For 9 crystals of space group P2/m, we report the minimum optical phonon frequency, volume per atom, Poisson's ratio and transverse speed of sound as obtained from calculations with MACE-MPA-0, run in MACE.

```
crystal     min. optical phonon at Γ (cm⁻¹)  volume per atom (Å³)  Poisson's ratio  transverse speed of sound (km/s)
FeNiS4                                128.7                 14.02            0.253                              3.93
Co3NiTe4                               60.1                 18.00            0.282                              2.29
CoNi2Cu                               109.3                 11.19            0.300                              3.12
MnFeNi3Pd3                             96.9                 13.26            0.305                              2.81
Al5Co                                  77.6                 14.61            0.351                              3.05
NiPt7                                  50.0                 15.22            0.385                              1.78
Ni5Pd                                 100.4                 11.76            0.314                              3.02
MnFePd3Pt3                             64.4                 15.07            0.320                              2.38
Co2RhRu                               -78.1                 13.08            0.387                              2.31
```

A higher minimum optical phonon frequency mostly goes together with a lower Poisson's ratio in this set, with some exceptions. Set against Co3NiTe4, Ni5Pd breaks the pattern: with 100.4 cm⁻¹ its minimum optical phonon frequency is higher than the 60.1 cm⁻¹ of Co3NiTe4, but with 0.314 its Poisson's ratio is higher than the 0.282 of Co3NiTe4. Taken together, the 6 crystals in the table that contain nickel reach a mean Poisson's ratio of 0.306, while the others average 0.353. The Poisson's ratio ranges from 0.253 for FeNiS4 up to 0.387 for Co2RhRu.

In the phonon tables, a negative frequency stands for an imaginary one, and its presence means that the structure is not stable in the form given.